Table 1 lists the volume per atom and density of 18 crystals of space group Pm-3m, calculated at the revPBE level with VASP. The mean atomic mass is not a calculated quantity but follows directly from the chemical formula.

| crystal | mean atomic mass (u) | volume per atom (Å³) | density (g/cm³) |
|---|---|---|---|
| Cs | 133 | 140.2 | 1.6 |
| K | 39 | 85.7 | 0.8 |
| Ba | 137 | 67.0 | 3.4 |
| Tl | 204 | 36.2 | 9.4 |
| Bi | 209 | 36.0 | 9.7 |
| Ca3AsP | 45 | 31.2 | 2.4 |
| Sr3SnO | 80 | 28.6 | 4.6 |
| Mg | 24 | 28.2 | 1.4 |
| Ag | 108 | 21.6 | 8.3 |
| Au | 197 | 21.3 | 15.4 |
| Ta | 181 | 20.9 | 14.4 |
| Ge | 73 | 20.3 | 5.9 |
| W | 184 | 18.6 | 16.4 |
| Pt | 195 | 18.3 | 17.7 |
| Rh | 103 | 16.6 | 10.3 |
| V | 51 | 15.0 | 5.7 |
| P | 31 | 14.7 | 3.5 |
| Mn | 55 | 12.1 | 7.5 |

With few exceptions, the density is higher where the mean atomic mass is higher. For Cs and V, the trend does not hold: the mean atomic mass is 133 u for Cs and 51 u for V, whereas the density is 1.6 g/cm³ and 5.7 g/cm³, respectively, so the density of Cs is lower. Although its atoms are heavier, Cs is the less dense of the two because they take up more room: 140.2 Å³ per atom against 15.0 Å³ for V. Since density is mean atomic mass over volume per atom, the larger volume outweighs the higher mass.